# Table of computed surface energy and band gap for films that contain rubidium

This table gives calculated values of the surface energy and band gap for 12 films that contain rubidium. The calculations used r2SCAN and were carried out in the unnamed plane-wave code.

| crystal | crystal structure | film | surface energy (J/m²) | band gap (eV) |
|---|---|---|---|---|
| Rb2SbCl6(111) | Fm-3m | 5.8 Å | 0.1 | 0.0 |
| Rb3As(0001) | P6_3/mmc | 10.9 Å | 0.2 | 0.3 |
| Rb2SiI5Br(100) | I4mm | 15.8 Å | 0.1 | 0.7 |
| RbPb2AsBr2(11-20) | P-6m2 | 6.4 Å | 0.3 | 0.9 |
| CsRbO2(100) | Imm2 | 10.5 Å | 0.4 | 1.4 |
| RbGaSbH(11-20) | P3m1 | 4.4 Å | 0.4 | 1.4 |
| Rb2Se(110) | antifluorite | 17.2 Å | 0.2 | 2.0 |
| RbSrCO3F(11-20) | P-6m2 | 7.9 Å | 0.5 | 4.2 |
| RbBrO3(11-20) | R3m | 12.3 Å | 0.2 | 4.6 |
| RbCl(001) | rock salt | 10.0 Å | 0.1 | 5.5 |
| RbF(001) | rock salt | 8.6 Å | 0.2 | 5.7 |
| RbSbF6(11-20) | R-3 | 15.5 Å | 0.1 | 6.2 |

Of all the entries, RbSbF6(11-20) shows the largest band gap (6.2 eV), while Rb2SbCl6(111) shows the smallest band gap (0.0 eV). No evident connection between the surface energy and the band gap can be discerned in these data.